Calculated lattice parameter c and volume per atom for crystals of space group Pmma that contain aluminium

This table holds the lattice parameter c and volume per atom of 11 crystals of space group Pmma that contain aluminium, calculated with PBE in VASP.

\begin{tabular}{lrr}
\hline
crystal & c (Å) & volume per atom (Å³) \\
\hline
SrZn2Al2Co & 7.26 & 19.14 \\
LaMnAl4 & 7.06 & 18.87 \\
LaCrAl4 & 7.05 & 19.33 \\
PrMn2Al2Co & 7.04 & 17.85 \\
LaAl4Co & 6.99 & 18.24 \\
NdAl3GaFe & 6.92 & 17.94 \\
HoMnAl3Si & 6.64 & 16.85 \\
DyMn2Al2Cu & 6.61 & 17.14 \\
Al2NiPt3 & 5.45 & 14.20 \\
Al2CoPt3 & 5.36 & 14.14 \\
MgHfAl2O6 & 5.00 & 9.71 \\
\hline
\end{tabular}

Of all entries, LaCrAl4 comes out with the largest volume per atom (19.33 Å³). The smallest volume per atom is that of MgHfAl2O6, at 9.71 Å³. As a rule in this table, a larger lattice parameter c goes together with a larger volume per atom. One pair that does not fit is SrZn2Al2Co (lattice parameter c 7.26 Å, volume per atom 19.14 Å³) and LaCrAl4 (lattice parameter c 7.05 Å, volume per atom 19.33 Å³). The lattice parameter c of SrZn2Al2Co is larger, and still its volume per atom is smaller.

With PBE the volumes usually come out slightly larger than measured, and the densities slightly too low as a result.